The table lists ionisation energy and minimum direct gap for 10 films with (11-20) faces. We compute every value with PBEsol, running VASP. Before these calculations, we relax the crystal structures with a different method, PBE.

```
crystal            crystal structure             film  ionisation energy (eV)  minimum direct gap (eV)
Ge(11-20)                   P6_3/mmc  8.1 Å, H-capped                   4.649                    1.479
LiAlO2(11-20)                   R-3m            8.5 Å                   5.931                    3.533
ZnHgO2(11-20)                   P3m1            6.8 Å                   6.250                    1.218
AlCuO2(11-20)               P6_3/mmc            7.2 Å                   4.823                    1.476
SiGe(11-20)                 wurtzite  5.9 Å, H-capped                   5.075                    2.455
AlInAsP(11-20)                   R3m           10.3 Å                   5.205                    1.107
CaTiTeO2(11-20)                 P3m1            5.5 Å                   4.384                    0.850
Al2SbAs(11-20)                   R3m            8.5 Å                   5.092                    1.271
Cd5Te2Se2S(11-20)                R3m            6.7 Å                   5.575                    1.412
AlInP2(11-20)                    R3m            4.0 Å                   5.765                    2.087
```

Sorting by minimum direct gap doesn't sort the crystals by ionisation energy in any clear way. The minimum direct gap runs from 0.850 eV for CaTiTeO2(11-20) up to 3.533 eV for LiAlO2(11-20).